# Computed layer spacing, mean nearest-neighbour distance and interlayer binding energy for sheets that contain tellurium

We calculated the layer spacing, mean nearest-neighbour distance and interlayer binding energy of 11 sheets that contain tellurium. The method was MACE-MPA-0+D3(BJ). The calculations ran in MACE.

| crystal | form | layer spacing (Å) | mean nearest-neighbour distance (Å) | binding energy of the two layers (J/m²) |
|---|---|---|---|---|
| MoTeSe | parallel, Te over Se | 7.410 | 2.6052 | 0.3328 |
| GaTe | turned 180°, Te over Ga | 8.206 | 2.5570 | 0.2809 |
| GaInTeSe | parallel, Se over a hollow | 8.546 | 2.6393 | 0.3577 |
| HgPbTe2 | turned 180°, Te over Te | 9.053 | 2.8987 | 0.1858 |
| ScSbTeSe2 | parallel, Te over Sb | 9.747 | 2.8046 | 0.4532 |
| BiSbTe2Se | turned 180°, Te over Te | 10.076 | 2.9818 | 0.4241 |
| Bi2Te2Se | parallel, Te over Se | 10.091 | 3.0535 | 0.4468 |
| Sb2Te3 | turned 180°, Te over Sb | 10.135 | 3.0256 | 0.4752 |
| Sb2Te2Se | turned 180°, Te over Se | 10.826 | 2.9477 | 0.2684 |
| BiSbTe3 | parallel, Te over Te | 11.277 | 3.0490 | 0.2680 |
| Bi2Te3 | turned 180°, Te over Te | 11.336 | 3.0935 | 0.2613 |

There is no clear link between the layer spacing and the interlayer binding energy in this set. Sb2Te3 has the highest interlayer binding energy, with 0.4752 J/m². HgPbTe2 has the lowest, with 0.1858 J/m². The mean interlayer binding energy is 0.3805 J/m² for the 6 crystals that contain selenium. It is 0.2942 J/m² for the others.